### Results for crystals with the half-Heusler structure: band gaps

In the table below are the band gaps of 9 crystals with the half-Heusler structure. These values were not taken from elsewhere but calculated by us with DD-r2SCANH in VASP. Structural relaxation had already been carried out with r2SCAN before these values were calculated. We list the mean atomic mass only for reference, since it follows from the chemical formula and not from the calculations.

\begin{tabular}{lrr}
\hline
crystal & mean atomic mass (u) & band gap (eV) \\
\hline
TaAlPt & 134 & 1.01 \\
LiZnP & 34 & 2.04 \\
TaGaPt & 149 & 1.48 \\
TiAlAu & 91 & 1.00 \\
ZrAlAu & 105 & 0.89 \\
TaTlPt & 193 & 1.30 \\
TaInPt & 164 & 1.43 \\
HfAlAu & 134 & 0.99 \\
LiZnSb & 65 & 1.47 \\
\hline
\end{tabular}

Within this set, the band gap does not follow the mean atomic mass in any recognisable way.